Calculations with r2SCAN in VASP yielded the distance to the site's neighbours and change in volume per atom of 11 point defects in crystals that contain titanium, which are listed below.

```
crystal	crystal structure	defect	mean distance to neighbours (Å)	change in volume (%)
Hf3Ti3N4O6	Amm2	16.7% Cl	2.553	10.92
Ti2NbN3	I4/mmm	Bi-doped, cell of 30 atoms	2.312	4.36
TiTaC2	R-3m	Cl-doped, cell of 28 atoms	2.466	3.80
Hf2TiCN2	P3m1	B-doped, cell of 24 atoms	2.232	0.98
Ba3HfTi2O9	Amm2	11.1% N	2.033	0.90
HfTiCN	R3m	14.3% O	2.294	0.23
ZrHfTi2Si8	Pm	Ta-doped, cell of 24 atoms	2.736	0.15
TiNbGe4	F222	16.7% Ta	2.800	0.00
Ti3Al	P6_3/mmc	Ga-doped, cell of 24 atoms	2.847	-0.37
Ti8C5	R-3m	O-doped, cell of 26 atoms	2.178	-0.62
TiMoC	I-4m2	25% N	2.074	-1.28
```

- Among the crystals considered, Ga-doped Ti3Al has the largest distance to the site's neighbours (2.847 Å) and Ba3HfTi2O9 with 11.1% N the smallest (2.033 Å).
- Within this set, the change in volume per atom does not vary in any consistent way with the distance to the site's neighbours.
- For the 5 crystals that contain carbon, the mean distance to the site's neighbours amounts to 2.249 Å. The remaining crystals average 2.547 Å.